We report the lattice parameter a and density of 6 crystals of space group P-42_1m that contain tin, calculated at the PET-OMat-S level with UPET 0.3.1. Unlike the other columns, the mean atomic mass is determined by the formula and not by calculation.

| crystal | a (Å) | mean atomic mass (u) | density (g/cm³) |
|---|---|---|---|
| GeSnO4 | 4.6632 | 43 | 6.3 |
| MnCu2SnSe2S2 | 5.6530 | 65 | 4.9 |
| TiSnO4 | 4.7338 | 38 | 5.5 |
| SnSiO4 | 4.5279 | 35 | 5.7 |
| BaLi2SnSe4 | 6.5065 | 73 | 4.0 |
| NaSn5 | 6.4410 | 103 | 5.5 |

On the whole, the data show a positive tendency, with a higher mean atomic mass mostly found alongside a larger lattice parameter a. Comparing TiSnO4 with GeSnO4 illustrates a departure from the trend. With a lattice parameter a of 4.7338 Å against 4.6632 Å, TiSnO4 might be expected to follow the pattern, yet its mean atomic mass of 38 u is lower than the 43 u found for GeSnO4. BaLi2SnSe4 and NaSn5 have nearly the same lattice parameter a (6.5065 Å and 6.4410 Å) but clearly different values of the mean atomic mass (73 u and 103 u).